The table lists the band gap and volume per atom of 12 crystals that contain lithium, as calculated with HSE06 in the unnamed plane-wave code. The mean atomic mass is derived from the formula of each crystal rather than calculated.

| crystal | structure | mean atomic mass (u) | band gap (eV) | volume per atom (Å³) |
|---|---|---|---|---|
| Li2HgPbTe4 | I-42m | 116.51 | 0.6 | 33.522 |
| LiAl3Ag2Te6 | P31m | 89.10 | 0.8 | 26.756 |
| Li2In4Bi2SeS3 | C2 | 88.86 | 0.0 | 27.978 |
| Li2CdSiTe4 | I-42m | 83.10 | 2.1 | 30.439 |
| Li2TaNbSe6 | R3 | 76.16 | 1.3 | 22.114 |
| Li2HgSiSe4 | I-4 | 69.80 | 2.9 | 24.394 |
| Li2HgSiSe4 | Ama2 | 69.80 | 2.0 | 24.425 |
| LiAl2AgS4 | I-4 | 37.13 | 3.9 | 20.603 |
| LiGaS2 | I-42d | 35.20 | 4.2 | 20.032 |
| LiBS2 | I-42d | 20.47 | 3.4 | 14.623 |
| LiBF4 | Cmcm | 15.62 | 10.8 | 11.194 |
| Li2O | antifluorite | 9.96 | 6.7 | 7.937 |

When the crystals are compared by volume per atom, those with the larger values are mostly found to have a higher mean atomic mass too. An exception is found for Li2CdSiTe4 and LiAl3Ag2Te6: the volume per atom of Li2CdSiTe4 is larger (30.439 Å³ against 26.756 Å³), yet its mean atomic mass is lower (83.10 u against 89.10 u). Calculations of this kind do not show whether all of these crystals can be made. Some of them exist only on paper.